## Density of states near the Fermi level, change in volume per atom and distance to the site's neighbours of point defects in crystals that contain aluminium

For this exercise I calculated the density of states near the Fermi level, change in volume per atom and distance to the site's neighbours of 10 point defects in crystals that contain aluminium with HISS, running the unnamed code, and collected the results in the table below.

```
crystal    crystal structure                      defect  DOS within 0.4 eV of the Fermi level (states/eV per atom)  change in volume (%)  mean distance to neighbours (Å)
NbAl3                 I4/mmm                    2.08% In                                                      0.115                   0.6                           2.8648
TiAl3                 I4/mmm                    4.17% Hg                                                      0.300                   1.1                           2.8042
Al                    I4/mmm                    6.25% Ru                                                      0.363                  −3.8                           2.7539
AlRu               CsCl type                      25% Gd                                                      0.327                  17.1                           2.7508
AlPd                   P2_13  Ni-doped, cell of 32 atoms                                                      0.224                  −1.0                           2.7323
Ba3Al3Ga2           P6_3/mmc  Li-doped, cell of 32 atoms                                                      0.347                   1.1                           2.6934
MnAl12                  Im-3  Co-doped, cell of 52 atoms                                                      0.219                   0.1                           2.6527
MnAl2Si             P6_3/mmc  Zn-doped, cell of 32 atoms                                                      0.304                   0.1                           2.6321
NbAlRu2              Heusler  Fe-doped, cell of 32 atoms                                                      0.009                  −0.6                           2.6154
TiAlCu2              Heusler  Ni-doped, cell of 32 atoms                                                      0.285                  −0.6                           2.5518
```

Of all entries, Al with 6.25% Ru has the highest density of states near the Fermi level, at 0.363 states/eV per atom, and Fe-doped NbAlRu2 the lowest, at 0.009 states/eV per atom. Sorting the table by density of states near the Fermi level does not bring the distance to the site's neighbours values into any recognizable order.